Listed below are 12 crystals that contain scandium together with their mean nearest-neighbour distance, formation energy, density of states near the Fermi level and density, as calculated with r2SCAN in VASP 6.6.1.

```
crystal     structure  mean nearest-neighbour distance (Å)  formation energy (eV/atom)  DOS within 0.2 eV of the Fermi level (states/eV per atom)  density (g/cm³)
Sc3Hf           P-6m2                               3.1691                       0.015                                                      1.732             5.40
MgSc        CsCl type                               3.1157                      -0.059                                                      1.061             2.47
Sc2GaAg        P4/mmm                               2.9351                      -0.496                                                      0.759             5.71
ScAl2          P6/mmm                               2.7220                      -0.503                                                      0.364             3.00
ScAl2InAs4     P4/mmm                               2.7125                      -0.495                                                      0.279             5.27
ScNi2Sn       Heusler                               2.6922                      -0.552                                                      0.600             7.77
ScZn2Ge2       I4/mmm                               2.6145                      -0.220                                                      0.308             6.07
Sc3InN          Pm-3m                               2.4166                      -1.295                                                      0.475             4.92
Sc2CO            R-3m                               2.2768                      -2.177                                                      0.032             4.06
ScVPb2O6       P4/mmm                               2.0871                      -2.286                                                      0.033             7.96
KScNb2O6         Amm2                               2.0757                      -2.822                                                      0.326             4.69
ScNiO3           R-3c                               1.9377                      -2.359                                                      0.118             5.21
```

Of the crystals in the table, Sc3Hf has the highest density of states near the Fermi level, at 1.732 states/eV per atom, and Sc2CO the lowest, at 0.032 states/eV per atom. On the whole, the mean nearest-neighbour distance is larger in crystals whose density of states near the Fermi level is higher, although not in every case. The tendency breaks down for Sc3InN and ScAl2InAs4: Sc3InN has the higher density of states near the Fermi level of the two (0.475 states/eV per atom against 0.279 states/eV per atom), yet its mean nearest-neighbour distance (2.4166 Å) is smaller than that of ScAl2InAs4 (2.7125 Å).